Results for crystals of the CsCl type: Drude plasma energy, lattice parameter a, bulk modulus and product of resistivity and mean free path

For 6 crystals of the CsCl type, the table shows Drude plasma energy, lattice parameter a, bulk modulus and product of resistivity and mean free path. These are results of optB88-vdW calculations run in VASP 6.6.1.

```
crystal,Drude plasma energy (eV),a (Å),bulk modulus (GPa),resistivity × mean free path (×10⁻¹⁶ Ω m²)
MgAg,8.48,3.31,67.84,9.2
FeRh,5.92,3.00,203.40,6.7
MgPd,7.75,3.17,99.82,8.0
NbMo,8.32,3.23,219.23,6.3
MgAu,8.78,3.29,86.07,8.8
TaMo,8.00,3.23,233.49,6.8
```

On the whole, the lattice parameter a is larger where the Drude plasma energy is higher. MgAu and MgAg are an exception. The Drude plasma energy of MgAu, 8.78 eV, exceeds that of MgAg, 8.48 eV, yet the lattice parameter a of MgAu is smaller: 3.29 Å against 3.31 Å. The 3 crystals that contain magnesium have a mean lattice parameter a of 3.26 Å. The others average 3.15 Å. The smallest lattice parameter a is that of FeRh, 3.00 Å. The largest is that of MgAg, 3.31 Å.